## Band gaps of crystals of space group P4/nmm that contain antimony

This table reports the band gaps of 6 crystals of space group P4/nmm that contain antimony, calculated with r2SCAN+rVV10 using VASP. For every crystal, the structure entering these calculations had first been relaxed with r2SCAN. Unlike the other columns, the mean atomic mass comes from the formula alone, not from the calculations.

| crystal | mean atomic mass (u) | band gap (eV) |
|---|---|---|
| LaPd2Sb2 | 119.05 | 0.000 |
| NaPbSb | 117.32 | 0.000 |
| NaHgSb | 115.11 | 0.000 |
| NaCdSb | 85.72 | 0.428 |
| BaCdSbF | 97.62 | 0.549 |
| NaMgSb | 56.35 | 1.457 |

Crystals with a larger band gap tend to have a lower mean atomic mass. One deviation concerns BaCdSbF and NaCdSb, where the band gap is larger for BaCdSbF (0.549 eV, compared with 0.428 eV for NaCdSb) but the mean atomic mass of BaCdSbF (97.62 u) is higher than that of NaCdSb (85.72 u).